Calculations with UPET 0.3.1 at the PET-MAD-S 1.6+D3(BJ) level furnish the density and volume per atom of the 15 crystals of space group Pmm2 collected in the following table. The column giving the mean atomic mass is derived from the formula, not from the calculations.

| crystal | density (g/cm³) | mean atomic mass (u) | volume per atom (Å³) |
|---|---|---|---|
| B4As3N | 5.1 | 35.3 | 11.413 |
| GaInSbP | 5.3 | 84.3 | 26.589 |
| YSc3In2N6 | 6.1 | 44.8 | 12.196 |
| GaB7P4N4 | 2.7 | 20.3 | 12.659 |
| SrPbAsI | 4.5 | 124.2 | 46.145 |
| In4SbAsP2 | 5.3 | 89.7 | 28.066 |
| AlIn3SbAsP2 | 4.9 | 78.8 | 26.526 |
| AlB7N8 | 2.2 | 13.4 | 10.074 |
| AlGaInAs3 | 5.0 | 72.7 | 24.231 |
| YSc3Al2N6 | 4.6 | 30.1 | 10.843 |
| YSc3Ga2N6 | 5.5 | 37.3 | 11.226 |
| Al4SbAsP2 | 3.3 | 45.8 | 22.824 |
| AlGaAsP | 4.0 | 50.7 | 21.244 |
| Cs2TaNbO6 | 5.9 | 63.6 | 17.779 |
| AlB7P8 | 2.1 | 21.9 | 16.942 |

Taken as a whole, the table shows the volume per atom increasing with the mean atomic mass, albeit not in every case. The tendency does not hold for YSc3Ga2N6 and GaB7P4N4. Although the mean atomic mass of YSc3Ga2N6 is higher (37.3 u as against 20.3 u), its volume per atom of 11.226 Å³ is smaller than the 12.659 Å³ of GaB7P4N4. Down the group, the volume per atom increases steadily: YSc3Al2N6 10.843 Å³, YSc3Ga2N6 11.226 Å³, YSc3In2N6 12.196 Å³.